For 6 crystals that contain tellurium, the table reports the band gap, density and mean nearest-neighbour distance. All entries come from r2SCAN calculations that we run in VASP 6.6.1.

```
crystal   structure  band gap (eV)  density (g/cm³)  mean nearest-neighbour distance (Å)
Cd2TeSe      P6_3mc           0.64             5.59                                2.704
PdPtTe2       P-3m1           0.00            10.57                                2.800
GaTlTeS        Fmmm           0.00             6.59                                2.841
TiSn3Te8       R-3m           0.00             6.03                                2.872
Ca3MgTe8        R-3           1.99             4.68                                2.892
Ca3Te2Se      P-6m2           2.03             4.09                                3.114
```

With 3.114 Å, Ca3Te2Se reaches the largest mean nearest-neighbour distance of the set. Cd2TeSe marks the other end with 2.704 Å. The mean nearest-neighbour distance and the density run in opposite directions: where the mean nearest-neighbour distance is larger, the density is usually lower. Compared with Cd2TeSe, GaTlTeS has a larger mean nearest-neighbour distance (2.841 Å against 2.704 Å), yet a higher density (6.59 g/cm³ against 5.59 g/cm³), contrary to the trend.